# Calculated values: mean nearest-neighbour distance, minimum direct gap and layer spacing of sheets that contain tungsten

This table gives calculated mean nearest-neighbour distance, minimum direct gap and layer spacing for 9 sheets that contain tungsten. The calculations used r2SCAN+rVV10 and were run in VASP 6.6.1.

```
crystal                            form  mean nearest-neighbour distance (Å)  minimum direct gap (eV)  layer spacing (Å)
WS2           parallel, S over a hollow                                 2.41                    1.913              6.277
WSe2                           2 layers                                 2.53                    1.649              6.618
WMoSe4                         2 layers                                 2.53                    1.512              6.585
WMoTe3Se                       2 layers                                 2.63                    1.229              7.141
WSeS                           2 layers                                 2.45                    1.218              6.446
WTe2      turned 180°, Te over a hollow                                 2.73                    1.154              7.351
W2Te3S                         2 layers                                 2.56                    1.141              7.197
WMoSe2S2                       2 layers                                 2.45                    1.043              6.433
W2TeS3                         2 layers                                 2.45                    0.855              6.667
```

Of the crystals listed, WTe2 has the largest mean nearest-neighbour distance, at 2.73 Å, and WS2 has the smallest, at 2.41 Å. There is a general tendency for the layer spacing to be larger when the mean nearest-neighbour distance is larger. Compared with W2TeS3, WMoSe4 has a larger mean nearest-neighbour distance (2.53 Å versus 2.45 Å) but a smaller layer spacing (6.585 Å versus 6.667 Å), contrary to the general pattern.